# Computed band gaps of crystals of space group C2/m

Below you will find band gaps of 7 crystals of space group C2/m. The numbers come from G0W0@PBE calculations run in VASP. All structures used here come from an earlier relaxation with PBE. Keep in mind that the mean atomic mass is taken from the formula rather than calculated.

```
crystal	band gap (eV)	mean atomic mass (u)
MgH4Cl2O2	8.343	14.58
Y2Si2O7	6.874	31.45
AlGaO3	5.281	28.94
Mg3ZnO4	5.144	25.29
Ta2O5	4.825	63.13
ZrSiSn2O8	3.724	40.39
InCu7O4	0.577	51.97
```

In most cases a higher mean atomic mass goes along with a smaller band gap. Compare Y2Si2O7 with Mg3ZnO4: Y2Si2O7 has the higher mean atomic mass, 31.45 u against 25.29 u, and still its band gap is larger, 6.874 eV against 5.144 eV. For band gap, the range runs from 0.577 eV for InCu7O4 up to 8.343 eV for MgH4Cl2O2.